Sheets that contain selenium and their calculated minimum direct gap and effective hole mass

This table contains the minimum direct gap and effective hole mass of 9 sheets that contain selenium. All values were obtained from calculations with r2SCAN in VASP. Structural relaxation had been carried out beforehand with PBEsol, and the resulting structures were used without further change.

```
crystal     minimum direct gap (eV)  hole mass (mₑ)
HfSn3Se6S2                    0.610            0.52
Ti2Se3S                       0.734            0.48
W2Se3S                        1.828            0.44
Sn3Se2S4                      1.294            0.41
Zr3Se2S4                      1.088            0.22
Hf3Se2S4                      1.227            0.21
Zr3HfSe6S2                    0.731            0.20
Ge2TeSe                       0.827            0.10
Sn2TeSe                       0.745            0.09
```

Of the crystals in the table, W2Se3S has the largest minimum direct gap (1.828 eV) and HfSn3Se6S2 the smallest (0.610 eV). There is no evident relation in this table between the effective hole mass of a crystal and its minimum direct gap.